The volume per atom and density shown for these 18 crystals of space group P4mm are calculated values, obtained with PET-OMAD-S in UPET 0.3.1. The mean atomic mass is not a calculated result. It follows directly from the chemical formula.

```
crystal     mean atomic mass (u)  volume per atom (Å³)  density (g/cm³)
TiCuPtW                   122.58                  14.5           14.037
Y2Zn2AuPt                 116.77                  19.1           10.130
Hf2Zn3Rh3                 107.73                  15.3           11.683
Hf2Ge2SeS                 102.21                  17.6            9.629
TiCoAuMo                   99.93                  14.4           11.524
TiCuRhW                    99.54                  14.1           11.734
In3Cu3Sn2                  96.56                  19.5            8.223
GaInSbAs                   95.31                  25.1            6.299
Zn2AlAg2As                 74.73                  16.9            7.358
WMoSi3Ge                   72.78                  13.7            8.817
Al3NiIrRu                  72.15                  12.8            9.384
TaNb3CN3                   64.21                  10.6           10.028
Ba2HfTiO6                  59.70                  13.6            7.312
BaSrZrNbO6                 50.51                  13.8            6.073
Sc2GaIn3N6                 49.01                  11.7            6.962
SrMg2AsP                   48.43                  26.6            3.021
Ti2Nb2CN3                  41.95                  10.1            6.891
CrWO6                      41.48                  13.2            5.232
```

SrMg2AsP has the lowest density in the set, 3.021 g/cm³, while that of TiCuPtW is the highest, at 14.037 g/cm³. Sorting the table by mean atomic mass reveals a broad trend: crystals with a higher mean atomic mass mostly have a higher density too.

The rule does not hold for every pair. In3Cu3Sn2 has a higher mean atomic mass than TaNb3CN3 (96.56 u against 64.21 u), yet a lower density (8.223 g/cm³ against 10.028 g/cm³). Each atom of In3Cu3Sn2 occupies 19.5 Å³, each atom of TaNb3CN3 only 10.6 Å³. Since density equals mean atomic mass divided by volume per atom, this difference in volume is enough to make In3Cu3Sn2 the less dense crystal despite its heavier atoms. The same holds for Y2Zn2AuPt compared with TiCuRhW. Although Y2Zn2AuPt has a higher mean atomic mass (116.77 u versus 99.54 u), its density of 10.130 g/cm³ is lower than the value of 11.734 g/cm³ for TiCuRhW. Y2Zn2AuPt is the less dense of the two even though its atoms are heavier. The reason is that they take up more room, 19.1 Å³ per atom against 14.1 Å³ for TiCuRhW. Density is mean atomic mass divided by volume per atom, so the larger volume outweighs the greater mass. Averaged over the 3 crystals that contain arsenic, the density comes to 5.559 g/cm³. For the others it is 9.177 g/cm³.